The table lists 17 crystals that contain selenium. For each, it gives the transverse speed of sound and Young's modulus. All values were calculated with PET-OMat-S in UPET.

```
crystal         structure  transverse speed of sound (km/s)  Young's modulus (GPa)
Cd2Cu3AgSn2Se8         C2                             1.784                   47.2
Cu2TeSe             P-6m2                             1.138                   27.3
MoSe2O9              Cmmm                             4.966                  236.9
ZnCdSe2               R3m                             1.970                   53.3
CdPbSeS                Cm                             1.011                   16.6
Ge8Te4SeS3           R-3m                             2.269                   70.0
LiTl2Bi3Se6          C2/m                             1.476                   41.1
InMo4Se8            F-43m                             2.209                   84.0
Sr2CrFeSe6          Fm-3m                             0.844                   10.8
Na3SbSe4            I-43m                             0.849                    8.0
Zn2Cd3Te2Se2S          Cm                             1.846                   47.7
GaCu2AgSe4          I-42m                             1.513                   35.9
Be4CdSe4S            Imm2                             3.055                  102.2
ZnBeCd3Te4Se         C222                             1.862                   49.0
BaLi2SnSe4          I-42m                             1.824                   37.4
MgCr4CuSe8          F-43m                             2.214                   67.8
Hg2TeSe             P-4m2                             1.373                   37.3
```

The top value of the Young's modulus belongs to MoSe2O9: 236.9 GPa. The bottom value belongs to Na3SbSe4: 8.0 GPa. Compare the transverse speed of sound with the Young's modulus. Crystals with a higher transverse speed of sound mostly have a higher Young's modulus too. This is a tendency, not a rule. Ge8Te4SeS3 and InMo4Se8 break this trend. Ge8Te4SeS3 has the higher transverse speed of sound of the two, 2.269 km/s against 2.209 km/s. Yet its Young's modulus is lower: 70.0 GPa against 84.0 GPa.